**Refractive index and effective electron mass of crystals of space group Fm-3m that contain chlorine: calculated values**

Scope: 8 crystals of space group Fm-3m that contain chlorine. Quantities: refractive index and effective electron mass. Method: PBEsol, run in VASP.

\begin{tabular}{lrr}
\hline
crystal & long-wavelength refractive index & electron mass (mₑ) \\
\hline
Cs2NaLuCl6 & 1.70 & 1.147 \\
Rb2SnCl6 & 1.72 & 0.478 \\
Cs2NaInCl6 & 1.72 & 0.423 \\
Cs2NaSbCl6 & 1.80 & 0.547 \\
Cs2TiCl6 & 1.82 & 2.536 \\
Rb2AgSbCl6 & 2.18 & 0.350 \\
Tl2AgBiCl6 & 2.27 & 0.372 \\
Cs2AgPCl6 & 2.40 & 0.315 \\
\hline
\end{tabular}

Cs2TiCl6 has the largest effective electron mass in the table, 2.536 mₑ, and Cs2AgPCl6 the smallest, 0.315 mₑ. Crystals with a larger effective electron mass mostly have a lower refractive index. One exception is Cs2TiCl6 against Rb2SnCl6: Cs2TiCl6 has the larger effective electron mass (2.536 mₑ against 0.478 mₑ), yet its refractive index is higher (1.82 against 1.72). Averaged over the 3 crystals that contain silver, the effective electron mass is 0.346 mₑ. Over the remaining crystals it is 1.026 mₑ.